With the unnamed code, the maximum shift of a host atom, defect formation energy and maximum gap near the Fermi level were computed at the PBE+D3(BJ) level for 10 point defects in crystals that contain molybdenum, which are collected in the following table.

| crystal | crystal structure | defect | max. shift of a host atom (Å) | defect formation energy (eV) | max. gap near the Fermi level (eV) |
|---|---|---|---|---|---|
| WMoSe4 | P-6m2 | Se vacancy (next to 3 Mo), cell of 23 atoms | 0.055 | 3.18 | 0.222 |
| Mo4Se5S3 | Cm | S vacancy (site 3 of 3), cell of 23 atoms | 0.079 | 3.50 | 0.293 |
| W3MoS8 | Imm2 | S vacancy (site 4 of 4), cell of 23 atoms | 0.047 | 3.46 | 0.309 |
| Mo2Te2SeS | P3m1 | Te-on-S antisite, cell of 24 atoms | 0.092 | 1.08 | 0.423 |
| Mo4TeSe4S3 | Pm | Te-on-Se antisite (site 1 of 4), cell of 24 atoms | 0.054 | 0.83 | 0.468 |
| Mo2TeSe3 | P3m1 | Se-on-Te antisite, −1.5% biaxial strain in the (0001) plane, cell of 24 atoms | 0.030 | −0.84 | 0.678 |
| Mo3TeSeS4 | Cm | Se-on-S antisite (site 2 of 4), cell of 27 atoms | 0.037 | 0.50 | 0.682 |
| MoS2 | P6_3/mmc | O interstitial, cell of 25 atoms | 0.749 | 1.77 | 0.685 |
| WMo3Se3S5 | Cm | Se-on-S antisite (site 4 of 5), cell of 24 atoms | 0.027 | 0.57 | 0.713 |
| W2Mo2Se7S | Cm | S-on-Se antisite (site 5 of 7), cell of 24 atoms | 0.024 | −0.51 | 0.793 |

A tendency is seen for the defect formation energy to be lower where the maximum gap near the Fermi level is larger. One deviation is found for the Se-on-S antisite in WMo3Se3S5 and the Se-on-Te antisite in Mo2TeSe3. The maximum gap near the Fermi level is 0.713 eV for the Se-on-S antisite in WMo3Se3S5 and 0.678 eV for the Se-on-Te antisite in Mo2TeSe3, while the defect formation energy is 0.57 eV and −0.84 eV, so the defect formation energy of the Se-on-S antisite in WMo3Se3S5 is higher despite its larger maximum gap near the Fermi level. A similar maximum gap near the Fermi level does not imply a similar defect formation energy, as seen for the Se-on-Te antisite in Mo2TeSe3 (0.678 eV, −0.84 eV) and the O interstitial in MoS2 (0.685 eV, 1.77 eV). Only neutral defects are included, and their energies are taken relative to the pure elements with which atoms are exchanged.